Results for lithium interstitials, defect formation energy and maximum shift of a host atom

Here are calculated values for 13 lithium interstitials, covering defect formation energy and maximum shift of a host atom, obtained with PET-OMat-S+D3(BJ) using UPET.

```
crystal,crystal structure,defect,defect formation energy (eV),max. shift of a host atom (Å)
LiInO2,P4/nmm,"Li interstitial, +1.5% biaxial strain in the (001) plane, cell of 33 atoms",-1.48,0.153
Gd2O3,Ia-3,"Li interstitial, cell of 41 atoms",-0.37,0.191
WMoTe2Se2,P3m1,"Li interstitial, cell of 25 atoms",-0.52,0.089
Ba2HfTiO6,Amm2,"Li interstitial, cell of 31 atoms",0.61,0.388
BiSbS3,P2_1/m,"Li interstitial, cell of 31 atoms",-1.51,0.239
Si7SnC8,Pm,"Li interstitial, cell of 33 atoms",0.92,0.093
Mg3CdS4,Pm-3m,"Li interstitial, cell of 33 atoms",0.28,0.281
BiSb3Te3S3,Cm,"Li interstitial, cell of 31 atoms",-1.24,0.325
ZnSiN2,R3m,"Li interstitial, cell of 29 atoms",-0.13,2.011
ZnO,wurtzite,"Li interstitial, cell of 37 atoms",-0.21,0.164
ZrPtSi,half-Heusler,"Li interstitial, cell of 25 atoms",-0.32,0.068
BSbO4,I-4,"Li interstitial, cell of 25 atoms",-2.74,0.723
GaSe,R3m,"Li interstitial, cell of 29 atoms",-1.09,0.159
```

In this table the defect formation energy and the maximum shift of a host atom show no clear relation to each other. The Li interstitial in ZnSiN2 has the largest maximum shift of a host atom in the table at 2.011 Å, while the Li interstitial in ZrPtSi has the smallest at 0.068 Å.

The defect energies are for neutral defects, with atoms exchanged with the pure elements.